Below are minimum direct gaps of 7 crystals of space group Cm. None of the values is measured. They were computed in VASP with HSE06. These calculations start from structures relaxed with PBE+D3(BJ). The mean atomic mass column needs no calculation. The formula alone fixes it.

| crystal | minimum direct gap (eV) | mean atomic mass (u) |
|---|---|---|
| WMoTe4 | 1.43 | 131.70 |
| WMoSe3S | 1.84 | 91.46 |
| W2Se3S | 1.87 | 106.11 |
| WMoO4 | 2.20 | 57.30 |
| AlAuBr2Cl2 | 2.54 | 75.78 |
| AlCuBr2Cl2 | 3.18 | 53.54 |
| AlAgBr2Cl2 | 3.87 | 60.93 |

For minimum direct gap, AlAgBr2Cl2 leads with 3.87 eV. WMoTe4 comes last with 1.43 eV. The minimum direct gap and the mean atomic mass tend to move in opposite directions. Crystals with a larger minimum direct gap mostly have a lower mean atomic mass. Compare W2Se3S with WMoSe3S. The minimum direct gap of W2Se3S is larger, at 1.87 eV against 1.84 eV. The mean atomic mass of W2Se3S is higher, at 106.11 u against 91.46 u. This breaks the trend.